For 10 crystals of two elements, the formation energy, density of states near the Fermi level, volume per atom and density were calculated with LDA in GPAW 26.7.0 and collected in the table below.

```
crystal,formation energy (eV/atom),DOS within 0.2 eV of the Fermi level (states/eV per atom),volume per atom (Å³),density (g/cm³)
WN (WC type),-0.53,0.48,9.8,16.7
ZnN (zinc blende),0.33,0.72,11.0,6.0
AlCu3 (I4/mmm),-0.21,0.31,11.6,7.8
NiSi (Pnma),-0.60,0.26,11.6,6.2
TiSi (Pnma),-0.85,0.29,14.2,4.4
RuMo (CsCl type),0.37,2.10,14.2,11.5
ZrSi2 (Fddd),-0.66,0.33,15.9,5.1
Au5Pd (R32),-0.03,0.31,16.4,18.4
Mg5Al3 (C2),0.02,0.43,19.2,2.2
ZrAs (NiAs type),-1.18,0.60,19.8,7.0
```

Between the density and the volume per atom, the table revealed no consistent tendency. The relation used was that density equals mean atomic mass over volume per atom. For masses in u and volumes in Å³, this ratio was multiplied by 1.6605 to obtain g/cm³. Au5Pd showed the highest density in the table (18.4 g/cm³), while the lowest density, 2.2 g/cm³, was found for Mg5Al3. A mean density of 5.2 g/cm³ was found for the 3 crystals that contain silicon, compared with 9.9 g/cm³ for the remainder.